Data on substitution energy, distance to the site's neighbours and change in volume per atom for point defects in crystals that contain barium

This table gives the substitution energy, distance to the site's neighbours and change in volume per atom of 11 point defects in crystals that contain barium. Every value was computed with SevenNet-0 using SevenNet.

```json
[
  {"crystal": "BaIr2B2", "crystal structure": "I4/mmm", "defect": "O-doped, cell of 25 atoms", "substitution energy (eV)": -2.411, "mean distance to neighbours (Å)": 2.46, "change in volume (%)": 0.21},
  {"crystal": "Ba5Si3", "crystal structure": "P4/ncc", "defect": "La-doped, cell of 32 atoms", "substitution energy (eV)": -0.031, "mean distance to neighbours (Å)": 3.67, "change in volume (%)": -0.58},
  {"crystal": "BaAg2SnS4", "crystal structure": "I222", "defect": "Bi-doped, cell of 32 atoms", "substitution energy (eV)": 0.881, "mean distance to neighbours (Å)": 2.63, "change in volume (%)": 1.28},
  {"crystal": "BaAl9Fe2", "crystal structure": "P6/mmm", "defect": "Ga-doped, cell of 24 atoms", "substitution energy (eV)": 1.941, "mean distance to neighbours (Å)": 2.64, "change in volume (%)": 2.68},
  {"crystal": "Ba2YRuO6", "crystal structure": "Fm-3m", "defect": "Ca-doped, cell of 40 atoms", "substitution energy (eV)": 2.252, "mean distance to neighbours (Å)": 2.28, "change in volume (%)": 0.03},
  {"crystal": "BaMgCl2F2", "crystal structure": "Cm", "defect": "Se-doped, cell of 24 atoms", "substitution energy (eV)": 2.584, "mean distance to neighbours (Å)": 2.61, "change in volume (%)": 0.65},
  {"crystal": "Ba2ZrSnO6", "crystal structure": "P4/mmm", "defect": "Cl-doped, cell of 40 atoms", "substitution energy (eV)": 2.586, "mean distance to neighbours (Å)": 2.48, "change in volume (%)": 3.25},
  {"crystal": "BaZrO3", "crystal structure": "I4/mcm", "defect": "Cl-doped, cell of 30 atoms", "substitution energy (eV)": 2.961, "mean distance to neighbours (Å)": 2.54, "change in volume (%)": 3.60},
  {"crystal": "BaRuO3", "crystal structure": "P6_3/mmc", "defect": "P-doped, cell of 30 atoms", "substitution energy (eV)": 3.851, "mean distance to neighbours (Å)": 2.25, "change in volume (%)": 3.99},
  {"crystal": "BaSrTa2O6", "crystal structure": "P4/mmm", "defect": "Cl-doped, cell of 40 atoms", "substitution energy (eV)": 4.531, "mean distance to neighbours (Å)": 2.33, "change in volume (%)": 2.52},
  {"crystal": "BaSrTi2O6", "crystal structure": "P4mm", "defect": "P-doped, cell of 40 atoms", "substitution energy (eV)": 6.586, "mean distance to neighbours (Å)": 2.21, "change in volume (%)": 4.54}
]
```

In general, a larger change in volume per atom goes with a higher substitution energy in this table. For Bi-doped BaAg2SnS4 (change in volume per atom 1.28 %, substitution energy 0.881 eV) and Ca-doped Ba2YRuO6 (change in volume per atom 0.03 %, substitution energy 2.252 eV), the tendency fails: the larger change in volume per atom belongs to Bi-doped BaAg2SnS4, yet its substitution energy is lower. Also against the trend: Ga-doped BaAl9Fe2 has a larger change in volume per atom than Se-doped BaMgCl2F2 (2.68 % vs. 0.65 %) but a lower substitution energy (1.941 eV vs. 2.584 eV).